We calculated the net spin moment per atom and density of states near the Fermi level of 12 crystals of two elements with LDA as implemented in SIESTA, and the values are collected in the table. These calculations were performed on structures previously relaxed with PBEsol.

| crystal | structure | net moment per atom (μB) | DOS within 0.2 eV of the Fermi level (states/eV per atom) |
|---|---|---|---|
| CoRh | P2/m | 0.8 | 1.625 |
| CoAg | P4/mmm | 0.9 | 1.370 |
| MnFe3 | R-3m | 1.7 | 1.231 |
| Co7Cu | P4/mmm | 1.4 | 1.192 |
| NbMn | Cmmm | 0.2 | 1.139 |
| Fe6Ru | C2/m | 2.0 | 1.033 |
| Fe4Pd | Fmmm | 2.0 | 0.973 |
| FePt | I4_1/amd | 1.6 | 0.916 |
| MnGe | P2_13 | 0.9 | 0.864 |
| FeGe | P6/mmm | 0.6 | 0.824 |
| VSe | wurtzite | 1.5 | 0.736 |
| VO2 | P4_2/mnm | 0.3 | 0.565 |

Within this table, the density of states near the Fermi level could not be predicted from the net spin moment per atom. The mean density of states near the Fermi level was 1.396 states/eV per atom among the 3 crystals that contain cobalt and 0.920 states/eV per atom among those that did not. The density of states near the Fermi level ranged from 0.565 states/eV per atom for VO2 to 1.625 states/eV per atom for CoRh.